### Computed density, volume per atom and band gap for a set of crystals of space group I-4 that contain phosphorus

Table 1 gives calculated values of density, volume per atom and band gap for 11 crystals of space group I-4 that contain phosphorus. The calculations used r2SCAN and were run in the unnamed code. The mean atomic mass requires no calculation beyond the formula of each crystal.

| crystal | density (g/cm³) | volume per atom (Å³) | band gap (eV) | mean atomic mass (u) |
|---|---|---|---|---|
| Ni3P | 8.08 | 10.63 | 0.0 | 51.76 |
| CsP4F13 | 2.68 | 17.32 | 5.0 | 27.99 |
| Zn2SiGeP4 | 3.80 | 19.40 | 1.4 | 44.42 |
| CdCuGe2P4 | 4.52 | 20.46 | 0.0 | 55.64 |
| Zn2SiSnP4 | 4.03 | 20.70 | 1.5 | 50.18 |
| CaMgSi2P4 | 2.39 | 21.24 | 1.6 | 30.56 |
| LiZnPS4 | 2.57 | 21.35 | 3.1 | 33.08 |
| Zn2GePbP4 | 5.08 | 21.82 | 0.6 | 66.81 |
| MgCdPb2P4 | 5.24 | 26.76 | 0.3 | 84.38 |
| CaCdSn2P4 | 3.91 | 27.25 | 1.1 | 64.23 |
| SrCdSn2P4 | 4.15 | 28.05 | 0.6 | 70.17 |

Of the crystals listed, Ni3P has the highest density, at 8.08 g/cm³. The lowest density belongs to CaMgSi2P4, at 2.39 g/cm³. The data show a tendency for the band gap and the density to move in opposite directions. A crystal with a larger band gap mostly has a lower density. The trend does not hold for CsP4F13 relative to CaMgSi2P4. The band gap is larger for CsP4F13 (5.0 eV) than for CaMgSi2P4 (1.6 eV). The density of CsP4F13 (2.68 g/cm³) is nonetheless higher than that of CaMgSi2P4 (2.39 g/cm³).